We use CP2K to calculate, with PBE, the density of states near the Fermi level and work function of 10 films that contain tungsten. The table collects the results. All structures here are relaxed beforehand with PBEsol.

```
crystal,crystal structure,film,DOS within 0.2 eV of the Fermi level (states/eV per atom),work function (eV)
WMoSi4(0001),–,"9 Å, Mo at the surface",0.46,4.4
Nb2WCN2(010),Amm2,7.3 Å,0.48,4.2
W3Si4Ge2(010),Fmm2,13.8 Å,0.52,4.3
WMo3Si8(010),Immm,7.8 Å,0.54,4.5
HfTiW2O8(010),Cmmm,3.4 Å,0.62,4.6
W2Mo5(0001),–,"13 Å, Mo at the surface",0.78,4.0
TaW2Mo4(0001),–,"13 Å, Ta at the surface",0.78,3.6
AgW3(010),Cmmm,8.8 Å,0.84,4.7
TiW4(010),Fmmm,9.0 Å,0.88,4.8
Hf2W5Si5Ge3(001),–,"12 Å, Hf at the surface",0.91,3.5
```

The density of states near the Fermi level ranges from 0.46 states/eV per atom for WMoSi4(0001) to 0.91 states/eV per atom for Hf2W5Si5Ge3(001). Across the table, the work function and the density of states near the Fermi level vary without a clear pattern between them.